We report the lattice parameter a, minimum optical phonon frequency and band gap of 17 crystals of space group I-42d that contain phosphorus, calculated at the PBEsol level with the unnamed code.

```
crystal	a (Å)	min. optical phonon at Γ (cm⁻¹)	band gap (eV)
CuPN2	4.416	120	1.765
NaPN2	4.967	149	4.631
BeSnP2	5.373	98	0.793
GaAlP2	5.455	109	1.469
CuSnP2	5.470	84	0.000
ZnSnP2	5.622	80	0.797
CdSiP2	5.644	64	1.241
ZnPbP2	5.706	59	0.000
CdGeP2	5.713	60	0.814
MgSiP2	5.735	115	1.148
MgGeP2	5.769	99	1.294
CdSnP2	5.887	56	0.356
MgSnP2	5.889	80	1.253
CdPbP2	5.966	48	0.000
SiSnP2	6.576	54	0.000
GeSnP2	6.613	54	0.000
GePbP2	6.785	46	0.000
```

Replacing one element by its heavier group neighbours lowers the band gap each time: CdSiP2 1.241 eV, CdGeP2 0.814 eV, CdSnP2 0.356 eV, CdPbP2 0.000 eV. The band gap and the minimum optical phonon frequency broadly rise together: where the band gap is larger, the minimum optical phonon frequency is mostly higher. CdSiP2 and BeSnP2 go against this trend: CdSiP2 has the larger band gap of the two (1.241 eV against 0.793 eV), yet its minimum optical phonon frequency is lower (64 cm⁻¹ against 98 cm⁻¹). Another counterexample comes from CdGeP2 and CuSnP2. Although CdGeP2 shows the larger band gap of the two, at 0.814 eV against 0.000 eV, its minimum optical phonon frequency is lower, with 60 cm⁻¹ for CdGeP2 and 84 cm⁻¹ for CuSnP2. The mean band gap comes to 0.000 eV across the 3 crystals that contain lead, and to 1.111 eV across the others. Calculations with PBEsol typically underestimate band gaps compared with measurement.